This table gives the maximum shift of a host atom and density of states near the Fermi level for 18 point defects in crystals that contain lanthanum. The values come from calculations with r2SCAN, done in the unnamed plane-wave code.

```json
[
  {"crystal": "LaRu4P12", "crystal structure": "Im-3", "defect": "Xe interstitial, cell of 35 atoms", "max. shift of a host atom (Å)": 1.35, "DOS within 0.4 eV of the Fermi level (states/eV per atom)": 0.125},
  {"crystal": "LaPd2Sb2", "crystal structure": "P4/nmm", "defect": "O interstitial, cell of 31 atoms", "max. shift of a host atom (Å)": 0.43, "DOS within 0.4 eV of the Fermi level (states/eV per atom)": 0.402},
  {"crystal": "LaRu2As2", "crystal structure": "I4/mmm", "defect": "Ru interstitial, cell of 26 atoms", "max. shift of a host atom (Å)": 0.42, "DOS within 0.4 eV of the Fermi level (states/eV per atom)": 0.452},
  {"crystal": "La3AlO", "crystal structure": "Pm-3m", "defect": "Al-on-La antisite, cell of 40 atoms", "max. shift of a host atom (Å)": 0.41, "DOS within 0.4 eV of the Fermi level (states/eV per atom)": 0.660},
  {"crystal": "CaLaSn", "crystal structure": "P6_3/mmc", "defect": "Ca vacancy, cell of 35 atoms", "max. shift of a host atom (Å)": 0.39, "DOS within 0.4 eV of the Fermi level (states/eV per atom)": 0.579},
  {"crystal": "LaFeSi", "crystal structure": "P4/nmm", "defect": "Fe interstitial, cell of 25 atoms", "max. shift of a host atom (Å)": 0.28, "DOS within 0.4 eV of the Fermi level (states/eV per atom)": 0.779},
  {"crystal": "LaInO", "crystal structure": "P4/nmm", "defect": "H interstitial, cell of 25 atoms", "max. shift of a host atom (Å)": 0.27, "DOS within 0.4 eV of the Fermi level (states/eV per atom)": 0.365},
  {"crystal": "LaScPd6", "crystal structure": "P4/mmm", "defect": "Sc-on-Pd antisite (next to 8 Pd and 4 Sc), cell of 32 atoms", "max. shift of a host atom (Å)": 0.20, "DOS within 0.4 eV of the Fermi level (states/eV per atom)": 0.228},
  {"crystal": "LaIrSi3", "crystal structure": "I4mm", "defect": "Ir vacancy, cell of 44 atoms", "max. shift of a host atom (Å)": 0.17, "DOS within 0.4 eV of the Fermi level (states/eV per atom)": 0.308},
  {"crystal": "La2InNi2", "crystal structure": "P4/mbm", "defect": "Ni-on-In antisite, cell of 30 atoms", "max. shift of a host atom (Å)": 0.17, "DOS within 0.4 eV of the Fermi level (states/eV per atom)": 0.700},
  {"crystal": "LaY", "crystal structure": "R3m", "defect": "C interstitial, cell of 25 atoms", "max. shift of a host atom (Å)": 0.14, "DOS within 0.4 eV of the Fermi level (states/eV per atom)": 1.427},
  {"crystal": "LaPt3Si", "crystal structure": "P4mm", "defect": "Si vacancy, cell of 29 atoms", "max. shift of a host atom (Å)": 0.13, "DOS within 0.4 eV of the Fermi level (states/eV per atom)": 0.376},
  {"crystal": "LaSi", "crystal structure": "Pnma", "defect": "Si vacancy, cell of 31 atoms", "max. shift of a host atom (Å)": 0.12, "DOS within 0.4 eV of the Fermi level (states/eV per atom)": 0.824},
  {"crystal": "La8Pt5Ir", "crystal structure": "I-4", "defect": "Ir-on-Pt antisite (site 2 of 2), cell of 28 atoms", "max. shift of a host atom (Å)": 0.10, "DOS within 0.4 eV of the Fermi level (states/eV per atom)": 0.809},
  {"crystal": "LaSi2", "crystal structure": "I4_1/amd", "defect": "Si vacancy, cell of 29 atoms", "max. shift of a host atom (Å)": 0.09, "DOS within 0.4 eV of the Fermi level (states/eV per atom)": 0.408},
  {"crystal": "La3Pt3Bi4", "crystal structure": "I-43d", "defect": "Pt vacancy, cell of 39 atoms", "max. shift of a host atom (Å)": 0.08, "DOS within 0.4 eV of the Fermi level (states/eV per atom)": 0.750},
  {"crystal": "La2MgZn3Al4", "crystal structure": "P-4m2", "defect": "Mg-on-Al antisite (site 2 of 3), cell of 30 atoms", "max. shift of a host atom (Å)": 0.07, "DOS within 0.4 eV of the Fermi level (states/eV per atom)": 0.327},
  {"crystal": "La4InTe3", "crystal structure": "I4/mmm", "defect": "Te vacancy (site 1 of 2), cell of 31 atoms", "max. shift of a host atom (Å)": 0.05, "DOS within 0.4 eV of the Fermi level (states/eV per atom)": 0.542}
]
```

The density of states near the Fermi level is highest for the C interstitial in LaY, with 1.427 states/eV per atom. It is lowest for the Xe interstitial in LaRu4P12, with 0.125 states/eV per atom. In this table, the maximum shift of a host atom and the density of states near the Fermi level show no clear relation.